Results for crystals that contain tantalum: mean nearest-neighbour distance, density of states near the Fermi level and formation energy

The table lists the mean nearest-neighbour distance, density of states near the Fermi level and formation energy of 9 crystals that contain tantalum. All values were calculated with r2SCAN in VASP.

```
crystal,structure,mean nearest-neighbour distance (Å),DOS within 0.2 eV of the Fermi level (states/eV per atom),formation energy (eV/atom)
TaNbCo4,F-43m,2.490,1.46,-0.030
TaRu3Si2,P4/mmm,2.540,0.53,-0.578
Ta3Nb2C5,C2/m,2.226,0.33,-0.716
HfTa2C3,Immm,2.248,0.26,-0.907
Hf2Ta3C5,R-3m,2.253,0.26,-0.948
TaNb2CN2,P-3m1,2.187,0.42,-0.977
Ti2TaNbN4,R3m,2.143,0.42,-1.534
Ba2TaPO6,P4/mmm,2.159,0.05,-2.666
ZrTaF6,Fm-3m,2.057,0.86,-3.080
```

The formation energy is highest for TaNbCo4, with −0.030 eV/atom. It is lowest for ZrTaF6, with −3.080 eV/atom. The formation energy and the mean nearest-neighbour distance tend to rise together. Where the formation energy is higher, the mean nearest-neighbour distance is mostly larger too. Ta3Nb2C5 does not fit the pattern when set beside Hf2Ta3C5. Its formation energy is higher (−0.716 eV/atom against −0.948 eV/atom). Its mean nearest-neighbour distance is smaller (2.226 Å against 2.253 Å).